### Films with (11-20) faces and their ionisation energy, electron affinity and band gap

The numbers below are calculated, not measured. They give ionisation energy, electron affinity and band gap for 9 films with (11-20) faces, from PBE0@PBE runs in GPAW 26.7.0. The structures were relaxed with PBE before these calculations.

| crystal | crystal structure | film | ionisation energy (eV) | electron affinity (eV) | band gap (eV) |
|---|---|---|---|---|---|
| Tl3ICl2(11-20) | P-6m2 | 9.2 Å | 6.2 | 2.194 | 4.053 |
| Y2SeO2(11-20) | P-3m1 | 7.7 Å | 5.4 | 1.555 | 3.885 |
| MgSiN2(11-20) | P3m1 | 4.7 Å | 6.4 | 2.896 | 3.520 |
| GaAlN2(11-20) | P3m1 | 4.8 Å | 6.7 | 3.229 | 3.466 |
| AlAs(11-20) | wurtzite | 4.0 Å | 6.5 | 3.080 | 3.442 |
| MgZnTe2(11-20) | P3m1 | 13.4 Å | 6.4 | 3.058 | 3.341 |
| MgZnO2(11-20) | R-3m | 7.6 Å | 6.5 | 3.244 | 3.251 |
| ZnSiN2(11-20) | P3m1 | 4.6 Å | 7.0 | 3.732 | 3.236 |
| Zn2TeSe(11-20) | R3m | 8.4 Å | 6.4 | 3.202 | 3.199 |

The largest band gap in the table belongs to Tl3ICl2(11-20) (4.053 eV). The smallest belongs to Zn2TeSe(11-20) (3.199 eV). If you sort by electron affinity, the band gap mostly drops as you go. A larger electron affinity tends to mean a smaller band gap. The trend breaks for GaAlN2(11-20) and MgZnTe2(11-20). Their electron affinities are 3.229 eV and 3.058 eV, their band gaps 3.466 eV and 3.341 eV. So GaAlN2(11-20) has the larger electron affinity but a larger band gap. The 4 crystals that contain zinc have a mean band gap of 3.257 eV. The others average 3.673 eV.